The table lists the calculated volume per atom, density and net spin moment per atom of 7 crystals that contain tellurium, obtained at the PBE level with Quantum ESPRESSO.

| crystal | volume per atom (Å³) | density (g/cm³) | net moment per atom (μB) |
|---|---|---|---|
| Mn2TeSe (P3m1) | 29.14 | 4.5 | 2.49 |
| MnZnCd2Te4 (Cm) | 33.43 | 5.3 | 0.62 |
| V2CuAuTe4 (P-6m2) | 28.04 | 6.5 | 0.52 |
| Mn2Cd2Te3Se (P3m1) | 25.58 | 6.5 | 1.22 |
| CrTe (NiAs type) | 22.33 | 6.7 | 0.00 |
| LaFeTe3 (cubic perovskite) | 28.64 | 6.7 | 0.57 |
| MnCuTe2 (R-3m) | 22.26 | 7.0 | 1.01 |

At one end of the range was MnCuTe2, with a density of 7.0 g/cm³. At the other was Mn2TeSe, with 4.5 g/cm³. Crystals with a larger volume per atom mostly had a lower density. Not every pair followed this tendency. LaFeTe3 had the larger volume per atom (28.64 Å³ against 25.58 Å³ for Mn2Cd2Te3Se), yet its density was higher: 6.7 g/cm³ against 6.5 g/cm³. At first sight LaFeTe3 might have been expected to be the lighter material, since each of its atoms occupied more space than in Mn2Cd2Te3Se. Its atoms, however, averaged 115.51 u against 99.56 u. With density equal to mean atomic mass over volume per atom, that settled the matter in favour of LaFeTe3. Averaged over the 4 crystals that contain manganese, the density came to 5.8 g/cm³. For the others it was 6.6 g/cm³.

Calculations of this kind did not show whether all of these crystals could actually be made, and some of them existed only on paper.